Calculated Young's modulus and lattice parameter a of crystals with the cubic Laves structure that contain nickel

Listed here are 8 crystals with the cubic Laves structure that contain nickel together with their Young's modulus and lattice parameter a, as calculated in VASP at the PBEsol level.

| crystal | Young's modulus (GPa) | a (Å) |
|---|---|---|
| TiNi2 | 251.14 | 6.62 |
| HfNi2 | 235.42 | 6.82 |
| ScNi2 | 180.57 | 6.81 |
| LuNi2 | 158.35 | 6.97 |
| NaNi2 | 140.84 | 6.88 |
| YNi2 | 139.74 | 7.07 |
| ThNi2 | 124.03 | 7.22 |
| CaNi2 | 123.21 | 7.07 |

There is a broad tendency for the Young's modulus to fall as the lattice parameter a rises, with some exceptions. Compare HfNi2 and ScNi2: the lattice parameter a is larger for HfNi2 (6.82 Å as opposed to 6.81 Å), yet the Young's modulus of HfNi2 is higher, at 235.42 GPa against 180.57 GPa. In terms of Young's modulus, TiNi2 comes top with 251.14 GPa and CaNi2 bottom with 123.21 GPa. A similar lattice parameter a does not guarantee a similar Young's modulus: HfNi2 and ScNi2 have a lattice parameter a of 6.82 Å and 6.81 Å, but a Young's modulus of 235.42 GPa and 180.57 GPa.